# The maximum instantaneous d-shell moment, maximum lasting d-shell moment and Sommerfeld coefficient of crystals of two elements

For this report I calculated the maximum instantaneous d-shell moment, maximum lasting d-shell moment and Sommerfeld coefficient of 15 crystals of two elements, using PBEsol+DMFT in w2dynamics, and the results are gathered in the table below. Before these calculations, the structures were relaxed using a different method, PBEsol. DMFT describes the paramagnet at 600 K. The column for mean atomic mass follows from the formula alone and did not need any calculation.

```
crystal    structure  max. instantaneous moment of a d shell (μB)  max. lasting moment of a d shell (μB)  Sommerfeld coefficient γ (mJ/(K²·mol of atoms))  mean atomic mass (u)
YNi2     cubic Laves                                        1.021                                  0.049                                             1.03                  68.8
GaCo       CsCl type                                        1.368                                  0.204                                             1.86                  64.3
CoGe2         I4/mcm                                        1.374                                  0.112                                             1.31                  68.1
NiCl3           R-3c                                        1.393                                  0.691                                             3.34                  41.3
YCo2     cubic Laves                                        1.482                                  0.336                                             3.93                  68.9
NbN          WC type                                        1.566                                  0.033                                             0.14                  53.5
FeSn       CsCl type                                        1.761                                  0.503                                             2.99                  87.3
MnSi           P2_13                                        1.946                                  0.634                                             5.37                  41.5
FeCo            Amm2                                        1.958                                  0.679                                             7.05                  57.4
Ti8Cr         I4/mmm                                        1.993                                  0.344                                             5.73                  48.3
Cr5Fe           Cmmm                                        2.000                                  1.106                                             7.60                  52.6
FeIr7          Fm-3m                                        2.228                                  1.345                                             3.31                 175.2
FeSe       NiAs type                                        2.230                                  1.557                                            23.52                  67.4
Mn3Al       P6_3/mmc                                        2.384                                  1.418                                            15.99                  47.9
Mn2Ir7         P-31m                                        2.661                                  1.842                                             6.74                 161.7
```

FeSe comes out with the largest Sommerfeld coefficient in the table, 23.52 mJ/(K²·mol of atoms), whilst NbN has the smallest Sommerfeld coefficient, 0.14 mJ/(K²·mol of atoms). There is a general tendency for the maximum lasting d-shell moment to be larger where the Sommerfeld coefficient is larger. One exception concerns Ti8Cr and FeIr7. The Sommerfeld coefficient is larger for Ti8Cr (5.73 mJ/(K²·mol of atoms)) than for FeIr7 (3.31 mJ/(K²·mol of atoms)), while the maximum lasting d-shell moment of Ti8Cr, at 0.344 μB, is smaller than that of FeIr7, at 1.345 μB.